Calculated volume per atom and formation energy of crystals of three elements

For 18 crystals of three elements, the table gives the volume per atom and formation energy as calculated with MS-PBEl in VASP. The mean atomic mass is not a result of the calculations but follows from the formula.

| crystal | structure | volume per atom (Å³) | formation energy (eV/atom) | mean atomic mass (u) |
|---|---|---|---|---|
| ZrTiN2 | P-6m2 | 10.9 | −1.559 | 41.8 |
| Zr3SnO8 | I-42m | 11.6 | −2.919 | 43.4 |
| ZrSnO4 | I4_1/a | 11.7 | −2.428 | 45.7 |
| ZrSn3O8 | I-42m | 11.7 | −1.925 | 47.9 |
| MgCdS2 | P4/mmm | 19.5 | −0.936 | 50.2 |
| ZrNbN2 | P-6m2 | 11.3 | −1.327 | 53.0 |
| TaNbAl6 | P4/nmm | 15.9 | −0.376 | 54.5 |
| TaNbAl6 | P4/mmm | 15.9 | −0.376 | 54.5 |
| Ga4SbP3 | P-43m | 22.6 | −0.277 | 61.7 |
| Mg3Cd5Si4 | P-43m | 21.7 | 0.102 | 62.3 |
| TaW2B6 | R-3m | 8.9 | −0.228 | 68.2 |
| LaAuO3 | cubic perovskite | 14.2 | −1.343 | 76.8 |
| MgCd7Si4 | P-43m | 21.9 | 0.221 | 77.0 |
| Ga4Sb3P | P-43m | 26.6 | −0.158 | 84.4 |
| Hf2GaC | R-3m | 16.0 | −0.790 | 109.7 |
| Hf3AlN | Cmcm | 16.6 | −0.932 | 115.3 |
| In7Au4Pd | P-43m | 22.7 | −0.256 | 141.5 |
| In7Au4Sn | P-43m | 23.6 | −0.303 | 142.5 |

Crystals with a larger volume per atom tend to have a higher mean atomic mass as well. A counterexample is MgCdS2, whose volume per atom of 19.5 Å³ is larger than the 8.9 Å³ of TaW2B6, while its mean atomic mass, 50.2 u, is lower than the 68.2 u found for TaW2B6. Averaged over the 5 crystals that contain zirconium, the volume per atom is 11.4 Å³, against 18.9 Å³ for the rest.